# Crystals that contain nickel: net spin moments per atom

The data cover 14 crystals that contain nickel. Their net spin moments per atom were computed in VASP at the LAK level. The structures used here come from an earlier relaxation with PBEsol. The mean atomic mass is not a result of the calculations. It follows from the formula.

```
crystal        structure  net moment per atom (μB)  mean atomic mass (u)
GdNiSb      half-Heusler                      2.33                112.57
Fe4Co2NiPt          Amm2                      2.09                 74.38
Fe2CoNi             Pmmm                      2.01                 57.33
TbNiSb      half-Heusler                      2.00                113.13
Fe4Ni2PdPt        P4/mmm                      1.75                 80.28
Mn2NiAuSb2           R3m                      1.50                101.51
Fe2CoNi4Pt          Pmmm                      1.42                 75.06
MnNi2Pt             Cmmm                      1.41                 91.85
Mn2Ni5Pt          P4/mmm                      1.39                 74.80
FeNi3               Cmmm                      1.29                 57.98
CdNiO2              R-3m                      0.50                 50.78
MnNi3F8             P2/m                      0.25                 31.92
Sr2NiMoO6          Fm-3m                      0.20                 42.59
MnNi              P4/mmm                      0.05                 56.82
```

A higher mean atomic mass tends to go with a larger net spin moment per atom. The rule does not hold for every pair. Against the trend, the net spin moment per atom of MnNi2Pt is smaller than that of Fe2CoNi, at 1.41 μB against 2.01 μB. This holds although the mean atomic mass of MnNi2Pt is higher, at 91.85 u against 57.33 u.

The comparison of Mn2NiAuSb2 with Fe4Co2NiPt gives another counterexample. For mean atomic mass, the values are 101.51 u for Mn2NiAuSb2 and 74.38 u for Fe4Co2NiPt, so the mean atomic mass of Mn2NiAuSb2 is higher. For net spin moment per atom, the values are 1.50 μB for Mn2NiAuSb2 and 2.09 μB for Fe4Co2NiPt, so the net spin moment per atom of Mn2NiAuSb2 is smaller. The mean atomic mass is almost equal for Fe2CoNi (57.33 u) and MnNi (56.82 u). The net spin moment per atom is 2.01 μB for Fe2CoNi and 0.05 μB for MnNi.